# Crystals that contain caesium and their calculated minimum direct gaps

The entries in the table are the minimum direct gaps of 8 crystals that contain caesium, computed with LDA in FLEUR. The geometries entering these calculations come from an earlier relaxation with PBEsol. The column with the mean atomic mass is taken from the formula of each crystal rather than computed.

| crystal | mean atomic mass (u) | minimum direct gap (eV) |
|---|---|---|
| CsI (CsCl type) | 129.91 | 3.744 |
| Cs2NaScCl6 (Fm-3m) | 54.65 | 3.857 |
| Cs2NaSbCl6 (Fm-3m) | 62.33 | 3.092 |
| CsBr (CsCl type) | 106.41 | 4.257 |
| CsCl (CsCl type) | 84.18 | 5.041 |
| Cs2O (R-3m) | 93.94 | 1.399 |
| CsH (CsCl type) | 66.96 | 2.450 |
| CsF (CsCl type) | 75.95 | 6.049 |

No clear trend links the mean atomic mass to the minimum direct gap among the entries listed.